Listed: gap between filled and empty levels and defect formation energy of 9 point defects in crystals that contain selenium. All values were calculated with PBEsol in GPAW 26.7.0.

| crystal | crystal structure | defect | gap between filled and empty levels (eV) | defect formation energy (eV) |
|---|---|---|---|---|
| SrLa2Se2S2 | Cc | Sr vacancy, cell of 27 atoms | 1.03 | 5.5 |
| Sb4Se5S | – | S-on-Se antisite (site 1 of 3), sheet, cell of 20 atoms | 0.43 | -0.1 |
| Zn6TeSe3S2 | P3m1 | Se-on-S antisite (site 2 of 2), cell of 36 atoms | 0.34 | 0.2 |
| GeSe2 | Fdd2 | Se vacancy (site 2 of 3), cell of 35 atoms | 1.19 | 0.9 |
| SnPb3Se4 | Pm-3m | Sn-on-Se antisite (next to 4 Pb and 2 Sn), cell of 32 atoms | 0.00 | 2.1 |
| AlGaAg2Se4 | I-4 | Al vacancy, cell of 31 atoms | 0.00 | 3.9 |
| SnPb2Se3 | P-3m1 | Li interstitial, cell of 25 atoms | 0.00 | -0.2 |
| ZrHf3Si4Se2S2 | I4mm | Se-on-S antisite, cell of 48 atoms | 0.00 | 0.5 |
| GeSb2Te3Se | – | Te-on-Se antisite, sheet, cell of 28 atoms | 0.26 | 0.2 |

No clear relation between the defect formation energy and the gap between filled and empty levels is seen in this table.

Defect energies are given for neutral defects, with atoms exchanged with the pure elements.